Densities of states at the Fermi level of crystals that contain selenium

For 10 crystals that contain selenium, the densities of states at the Fermi level given below were obtained from LDA calculations carried out in FLEUR. The calculations were performed on structures relaxed beforehand with PBE+D3(BJ). The mean atomic mass is not a result of the calculations but follows directly from the chemical formula.

\begin{tabular}{lrr}
\hline
crystal & mean atomic mass (u) & DOS at the Fermi level (states/eV per atom) \\
\hline
Ta2Te3Se (P3m1) & 137.3 & 0.9 \\
NbPtSe2S2 (P2/m) & 85.0 & 0.7 \\
Ti2TeSe3 (P3m1) & 76.7 & 0.5 \\
GaInTeSe2 (R3m) & 94.0 & 0.3 \\
TiSnSe4 (P2/m) & 80.4 & 0.3 \\
ZrSnSe4 (P2/m) & 87.6 & 0.3 \\
HfSnSe4 (P2/m) & 102.2 & 0.3 \\
PtSe2 (CdI2 type) & 117.7 & 0.3 \\
HfSnSe2S2 (P2/m) & 86.5 & 0.2 \\
GaBiTeSe2 (R3m) & 112.8 & 0.1 \\
\hline
\end{tabular}

Neither a rising nor a falling trend of the mean atomic mass with the density of states at the Fermi level can be identified in these data.